The table below gives the band gap and volume per atom for 6 crystals of space group Amm2 that contain nitrogen. All values were obtained from r2SCAN+rVV10 calculations carried out in VASP 6.6.1.

| crystal | band gap (eV) | volume per atom (Å³) |
|---|---|---|
| B4SbN3 | 0.0 | 15.06 |
| Al2B4As3N3 | 0.8 | 15.19 |
| Ta2WCN2 | 0.0 | 11.36 |
| AlB2N3 | 3.8 | 9.91 |
| CuAgGe4N6 | 0.0 | 12.37 |
| CuAgC4N6 | 2.4 | 12.93 |

Within this set, the volume per atom and the band gap show no clear relation to each other.

These results do not indicate whether each crystal can be prepared, and some of the structures exist only on paper.